This table gives the maximum shift of a host atom and density of states near the Fermi level of 9 point defects in crystals that contain lithium. Every value was computed with PBE using GPAW.

```
crystal     crystal structure                                                           defect  max. shift of a host atom (Å)  DOS within 0.4 eV of the Fermi level (states/eV per atom)
LiScSn           half-Heusler                              Sc-on-Sn antisite, cell of 24 atoms                           0.10                                                      0.586
Li4Fe3MoP4               Amm2  Li vacancy (next to 3 Fe, 4 Li, 1 Mo and 5 P), cell of 23 atoms                           0.11                                                      0.535
Li                        bcc                                Li interstitial, cell of 55 atoms                           1.21                                                      0.475
Li3In                  I4/mmm                                     In vacancy, cell of 31 atoms                           0.09                                                      0.388
LiPb                CsCl type                                     Pb vacancy, cell of 31 atoms                           0.13                                                      0.372
Li2InPd                 F-43m      In-on-Li antisite (next to 4 In and 4 Li), cell of 32 atoms                           0.10                                                      0.353
BaLi2Si                  Pmmn                                Ba interstitial, cell of 33 atoms                           1.56                                                      0.307
LiGeB4                   Pmmm                              Li-on-Ge antisite, cell of 24 atoms                           0.09                                                      0.250
Li2ZnSi3                 P3m1                      Li vacancy (10-fold site), cell of 23 atoms                           0.12                                                      0.164
```

Between maximum shift of a host atom and density of states near the Fermi level, the table shows no evident link. At 0.586 states/eV per atom, the density of states near the Fermi level of the Sc-on-Sn antisite in LiScSn is the highest listed. The Li vacancy in Li2ZnSi3 sits at the other end with 0.164 states/eV per atom.